This table covers 8 crystals that contain copper. For each crystal it gives the net spin moment per atom, density and formation energy. The values come from calculations with PBE in VASP.

\begin{tabular}{lrrr}
\hline
crystal & net moment per atom (μB) & density (g/cm³) & formation energy (eV/atom) \\
\hline
MnCuHg2 (P4/mmm) & 0.970 & 12.24 & 0.255 \\
Cr4GaCuS8 (F-43m) & 0.850 & 4.00 & -0.701 \\
CrCuAsCl (R3m) & 0.750 & 4.91 & -0.069 \\
MnCuGe2O6 (R3) & 0.467 & 5.73 & -1.348 \\
Ni5Cu3 (I4/mmm) & 0.234 & 8.94 & 0.041 \\
Li3CuF6 (Pna2\_1) & 0.200 & 3.19 & -2.350 \\
NiCu (P3m1) & 0.155 & 8.93 & 0.014 \\
AlCoCu2 (P-3m1) & 0.000 & 7.05 & 0.052 \\
\hline
\end{tabular}

The density and the formation energy tend to rise together. There may be exceptions. An exception is MnCuGe2O6. Its density of 5.73 g/cm³ is higher than the 4.00 g/cm³ of Cr4GaCuS8. Its formation energy of -1.348 eV/atom is lower than the -0.701 eV/atom of Cr4GaCuS8. MnCuHg2 has the highest density, with 12.24 g/cm³. Li3CuF6 has the lowest, with 3.19 g/cm³. The results here use PBE. It usually overestimates volumes slightly, which makes densities slightly too low.